## Crystals of space group Cm that contain tin: calculated minimum optical phonon frequency and mean nearest-neighbour distance

The table lists the minimum optical phonon frequency and mean nearest-neighbour distance of 9 crystals of space group Cm that contain tin, calculated with GFN1-xTB in tblite.

| crystal | min. optical phonon at Γ (cm⁻¹) | mean nearest-neighbour distance (Å) |
|---|---|---|
| Si2Ge3Sn5 | 33.5 | 2.5525 |
| Si3Ge4Sn3 | 32.1 | 2.5095 |
| Si2Ge5Sn5 | 10.8 | 2.5084 |
| Ge13Sn | 40.1 | 2.5006 |
| Si5Ge3Sn4 | -36.1 | 2.4689 |
| Si4Ge5Sn | 45.5 | 2.4607 |
| Si6Ge5Sn | 39.0 | 2.4421 |
| Si3Ge2SnC2 | 73.7 | 2.0806 |
| Si4SnC5 | 135.4 | 1.9248 |

Si4SnC5 has the highest minimum optical phonon frequency in the set, 135.4 cm⁻¹, while Si5Ge3Sn4 has the lowest minimum optical phonon frequency, -36.1 cm⁻¹. Crystals with a larger mean nearest-neighbour distance tend to have a lower minimum optical phonon frequency. The tendency does not hold for Si2Ge3Sn5 and Si5Ge3Sn4. Although Si2Ge3Sn5 has a larger mean nearest-neighbour distance, 2.5525 Å against 2.4689 Å, its minimum optical phonon frequency of 33.5 cm⁻¹ is higher than the -36.1 cm⁻¹ of Si5Ge3Sn4. With a mean nearest-neighbour distance of 2.4689 Å, Si5Ge3Sn4 is close to Si4Ge5Sn at 2.4607 Å. The minimum optical phonon frequency of Si5Ge3Sn4, -36.1 cm⁻¹, differs clearly from the 45.5 cm⁻¹ of Si4Ge5Sn. Phonon frequencies below zero in this table stand for imaginary frequencies. Their presence means that the structure is not stable as given.